**Results for point defects in crystals that contain gallium: substitution energy, distance to the site's neighbours and maximum atomic spin moment**

Below are the substitution energy, distance to the site's neighbours and maximum atomic spin moment of 11 point defects in crystals that contain gallium. All values come from PBEsol calculations run in VASP 6.6.1.

\begin{tabular}{lrrrrr}
\hline
crystal & crystal structure & defect & substitution energy (eV) & mean distance to neighbours (Å) & max. spin moment of an atom (μB) \\
\hline
Mg6GaCu & Amm2 & Mn-doped, cell of 32 atoms & 0.7 & 2.895 & 3.397 \\
Al6Ga & R-3m & Fe-doped, cell of 28 atoms & -0.2 & 2.767 & 1.372 \\
GaNi6Si & P4/mmm & Co-doped, cell of 32 atoms & 0.4 & 2.498 & 1.164 \\
GaCuSe2 & I-42d & Ni-doped, cell of 32 atoms & 0.6 & 2.321 & 0.596 \\
InGaZnO4 & R3m & Ca-doped, cell of 28 atoms & -1.0 & 2.319 & 0.068 \\
GaInCu2O4 & P-3m1 & Hg-doped, cell of 32 atoms & 4.2 & 2.282 & 0.087 \\
Al3GaO6 & R3 & Pb-doped, cell of 40 atoms & 8.2 & 2.262 & 0.257 \\
Al5GaN6 & P31m & Si-doped, cell of 36 atoms & 7.7 & 2.257 & 0.210 \\
Al2GaN3 & Cm & Pb-doped, cell of 36 atoms & 6.4 & 2.242 & 0.152 \\
AlGaO3 & R-3 & Zn-doped, cell of 40 atoms & 3.1 & 2.071 & 0.105 \\
Ga2O3 & R-3c & Zn-doped, cell of 40 atoms & 3.1 & 2.067 & 0.108 \\
\hline
\end{tabular}

Across the table, Mn-doped Mg6GaCu is at the top end of the maximum atomic spin moment range with 3.397 μB, and Ca-doped InGaZnO4 is at the bottom end with 0.068 μB. Crystals with a larger maximum atomic spin moment tend to have a larger distance to the site's neighbours as well, though not without exception.

One exception is Pb-doped Al2GaN3 compared with Ca-doped InGaZnO4. Its maximum atomic spin moment of 0.152 μB exceeds the 0.068 μB of Ca-doped InGaZnO4, while its distance to the site's neighbours of 2.242 Å is smaller than the 2.319 Å of Ca-doped InGaZnO4. Likewise, Si-doped Al5GaN6 has a larger maximum atomic spin moment than Hg-doped GaInCu2O4 (0.210 μB and 0.087 μB), while its distance to the site's neighbours of 2.257 Å is smaller than the 2.282 Å found for Hg-doped GaInCu2O4. The 5 crystals that contain oxygen have a mean maximum atomic spin moment of 0.125 μB, against 1.148 μB for the others.